This table gives the defect formation energy and gap between filled and empty levels of 15 point defects in crystals that contain silicon as calculated with PBEsol in VASP 6.6.1.

| crystal | crystal structure | defect | defect formation energy (eV) | gap between filled and empty levels (eV) |
|---|---|---|---|---|
| Si2Ge3Sn | P3m1 | Sn-on-Ge antisite (site 2 of 6), cell of 48 atoms | 0.2 | 0.00 |
| SiGe7 | Pmm2 | Si vacancy, +3% biaxial strain in the (100) plane, cell of 31 atoms | 2.8 | 0.00 |
| Si7Ge3 | Imm2 | Ge vacancy (site 1 of 2), cell of 29 atoms | 3.5 | 0.00 |
| Si14SnC | P-42m | Si vacancy (site 3 of 5), cell of 31 atoms | 2.8 | 0.00 |
| SiGe2 | C2/m | Ge vacancy (site 3 of 4), cell of 35 atoms | 2.7 | 0.00 |
| Si3Ge | R3 | Ge interstitial, cell of 25 atoms | 2.6 | 0.00 |
| BaSi6N8O | Imm2 | Si vacancy (next to 3 N and 1 O), cell of 31 atoms | 11.8 | 0.00 |
| SiGe11 | Cm | Si-on-Ge antisite (site 3 of 11), cell of 36 atoms | 0.0 | 0.14 |
| Si7Ge8Sn | Pm | Si-on-Ge antisite (site 7 of 8), cell of 32 atoms | 0.0 | 0.16 |
| Si7Ge | R3m | Si vacancy (site 4 of 7), cell of 31 atoms | 2.9 | 0.25 |
| SiGe3 | R3m | Ge-on-Si antisite, cell of 28 atoms | 0.0 | 0.29 |
| Si2GeO6 | C2 | H interstitial, cell of 37 atoms | 1.7 | 0.54 |
| Si3SnC4 | P3m1 | Sn-on-Si antisite (site 1 of 3), cell of 32 atoms | 2.5 | 0.94 |
| GeSiC2 | R3m | Ge-on-C antisite (next to 1 Ge and 3 Si), cell of 28 atoms | 3.0 | 1.15 |
| SiO2 | P4_2/mnm | C interstitial, cell of 25 atoms | 9.3 | 2.14 |

Averaged over the 3 crystals that contain oxygen, the defect formation energy is 7.6 eV, and over the remaining ones it is 1.9 eV. In these data the gap between filled and empty levels does not follow the defect formation energy in any evident way. Each defect is taken as neutral, and any atom added or removed is exchanged with the pure element.